The table below lists distance to the site's neighbours and change in volume per atom for 9 point defects in crystals that contain lead, calculated with PBEsol in SIESTA.

| crystal | crystal structure | defect | mean distance to neighbours (Å) | change in volume (%) |
|---|---|---|---|---|
| PbF2 | R-3m | 25% Bi, −3% biaxial strain in the (111) plane | 2.5505 | 1.62 |
| PbSe | rock salt | Mo-doped, cell of 32 atoms | 2.6927 | -1.73 |
| PbS | rock salt | C-doped, cell of 32 atoms | 2.7057 | -2.69 |
| Sn2PbS3 | P-3m1 | Sb-doped, cell of 24 atoms | 2.8423 | 0.12 |
| CdPbS2 | Pmn2_1 | 25% Bi | 2.8896 | -1.01 |
| MgPbSeS | Cm | 11.1% Cl, −1.6% biaxial strain in the (11-20) plane | 2.9318 | 0.07 |
| Pb4SeS3 | P4/mmm | P-doped, cell of 32 atoms | 2.9321 | -0.74 |
| K2Ge2Pb2O7 | P-3 | Cs-doped, cell of 39 atoms | 3.0328 | 1.27 |
| PbSe2 | I4/mcm | In-doped, cell of 24 atoms | 3.1245 | -0.87 |

In-doped PbSe2 has the largest distance to the site's neighbours here, at 3.1245 Å, and PbF2 with 25% Bi the smallest, at 2.5505 Å. Knowing the distance to the site's neighbours of a crystal here says little about its change in volume per atom.